Bulk modulus, elastic constant C33 and density across a set of crystals of space group P4/mmm

We start from 12 crystals of space group P4/mmm. For each of them the table gives the bulk modulus, elastic constant C33 and density, calculated at the EAM level with LAMMPS.

| crystal | bulk modulus (GPa) | C33 (GPa) | density (g/cm³) |
|---|---|---|---|
| Ni9PdPt2 | 196.9 | 246.12 | 12.2 |
| CoNi6Pt | 194.5 | 242.38 | 11.3 |
| Fe2Co2NiPt | 193.5 | 225.93 | 11.6 |
| Co2NiCu | 168.2 | 214.19 | 8.9 |
| Fe6Pd5Pt | 179.8 | 202.24 | 11.1 |
| Fe6CoPt5 | 188.3 | 179.69 | 15.1 |
| FeCoNiPt | 177.7 | 173.97 | 12.9 |
| FeAg | 134.0 | 170.81 | 9.1 |
| CoCuAg2 | 134.9 | 158.29 | 9.6 |
| Ag6AuPd | 112.5 | 137.85 | 11.9 |
| Al9CuAg2 | 99.5 | 123.35 | 4.4 |
| Cu2AgAu | 125.8 | 122.07 | 12.3 |

In most cases, the crystal with the higher elastic constant C33 also has the higher bulk modulus. A counterexample is found in Co2NiCu and Fe6CoPt5: 214.19 GPa against 179.69 GPa in elastic constant C33, so Co2NiCu has the higher elastic constant C33, but 168.2 GPa against 188.3 GPa in bulk modulus, so its bulk modulus is lower.